Crystals of four elements: calculated electronic permittivity, elastic constant C33 and mean nearest-neighbour distance

The table below lists the electronic permittivity, elastic constant C33 and mean nearest-neighbour distance of 7 crystals of four elements, all of which were calculated with PBE in the unnamed code.

| crystal | structure | electronic relative permittivity | C33 (GPa) | mean nearest-neighbour distance (Å) |
|---|---|---|---|---|
| Cs2Rb2BrCl3 | P4mm | 2.721 | 34.0 | 3.561 |
| Cs4TiGeCl12 | R-3m | 2.835 | 15.4 | 2.665 |
| Al2Ga3InN6 | P-4m2 | 6.022 | 240.3 | 1.960 |
| YAlInN3 | P3m1 | 8.433 | 361.5 | 2.256 |
| ZnPbSeS | R3m | 8.763 | 75.6 | 2.504 |
| Y2ScInN4 | R-3m | 9.632 | 323.5 | 2.364 |
| Y2ScAlN4 | R-3m | 9.861 | 379.9 | 2.279 |

In most cases, the crystals whose electronic permittivity is higher are also those whose elastic constant C33 is higher. The comparison between Cs4TiGeCl12 and Cs2Rb2BrCl3 runs the other way. Although the electronic permittivity of Cs4TiGeCl12 is higher, at 2.835 against 2.721, its elastic constant C33 is lower, at 15.4 GPa against 34.0 GPa. On average, the elastic constant C33 is 326.3 GPa among the 4 crystals that contain nitrogen, compared with 41.7 GPa among the rest of the table.